Using CP2K 2026.2 at the LDA level, the band gaps were computed for 10 crystals of space group Cm, and the table below reports them. A prior relaxation with PBE provided the crystal structures on which these calculations are based. No calculation is needed for the mean atomic mass, since it follows from the formula alone. Band gaps calculated with LDA are usually smaller than measured ones.

\begin{tabular}{lrr}
\hline
crystal & mean atomic mass (u) & band gap (eV) \\
\hline
AlGa3O6 & 33.2 & 2.33 \\
Al12SbAs8P3 & 47.4 & 1.39 \\
CaZn4CdO6 & 42.5 & 0.74 \\
Zn4CdGeO6 & 45.2 & 0.71 \\
MgZn4CdO6 & 41.2 & 0.65 \\
BiSb3Te4Se2 & 124.3 & 0.40 \\
Zn4CdCuO6 & 44.5 & 0.00 \\
Na2MnSnTe4 & 91.3 & 0.00 \\
Si2GeC & 35.2 & 0.00 \\
Si6GeC5 & 25.1 & 0.00 \\
\hline
\end{tabular}

No clear connection between the mean atomic mass and the band gap can be seen in these results.